## Calculated band gaps of crystals of space group Pa-3

Below are calculated values of the band gaps for 8 crystals of space group Pa-3. The method is HSE06, and the program is VASP. The geometry of each crystal was relaxed beforehand, using PBE+D3(BJ). The column with the mean atomic mass is not a computed result. It is derived from the formula.

| crystal | mean atomic mass (u) | band gap (eV) |
|---|---|---|
| PtAs2 | 114.97 | 0.69 |
| HfSe2 | 112.14 | 0.59 |
| ZrSe2 | 83.06 | 0.29 |
| ZnSe2 | 74.44 | 1.68 |
| SiSe2 | 62.01 | 0.00 |
| GeS2 | 45.58 | 0.00 |
| TiS2 | 37.33 | 0.00 |
| SiS2 | 30.74 | 0.00 |

The mean band gap is 0.00 eV for the 3 crystals that contain sulfur. It is 0.65 eV for the remaining crystals. The table shows a link between the two properties. A higher mean atomic mass mostly comes with a larger band gap. The tendency fails for HfSe2 and ZnSe2. Of the two, HfSe2 has the higher mean atomic mass, with 112.14 u against 74.44 u. But the band gap of HfSe2 is smaller: 0.59 eV against 1.68 eV.